For 6 films with (010) faces, I give the ionisation energy, electron affinity and minimum direct gap below. These are calculated values, obtained with PBEsol as implemented in GPAW. The crystal structures were relaxed beforehand with PBE.

| crystal | crystal structure | film | ionisation energy (eV) | electron affinity (eV) | minimum direct gap (eV) |
|---|---|---|---|---|---|
| Zn2Cd3S5(010) | Cm | 6.0 Å | 6.00 | 4.1 | 1.927 |
| Al2GaInP4(010) | Cm | 7.9 Å | 5.51 | 4.1 | 1.607 |
| Al2Ga2AsN3(010) | Cm | 5.1 Å | 5.27 | 4.1 | 1.124 |
| Si4GeC(010) | Cm | 3.6 Å | 5.05 | 4.2 | 1.289 |
| Ta2O5(010) | Pmmn | 13.1 Å | 5.67 | 4.9 | 1.802 |
| SiGeO4(010) | P2_1/c | 8.7 Å | 8.22 | 5.6 | 2.599 |

Where the minimum direct gap is larger, the ionisation energy is usually higher too. I note an exception in Si4GeC(010) and Al2Ga2AsN3(010). The minimum direct gap is 1.289 eV for Si4GeC(010) and 1.124 eV for Al2Ga2AsN3(010), and the ionisation energy is 5.05 eV and 5.27 eV, so the ionisation energy of Si4GeC(010) is lower. The largest minimum direct gap in the table belongs to SiGeO4(010), at 2.599 eV, and the smallest to Al2Ga2AsN3(010), at 1.124 eV.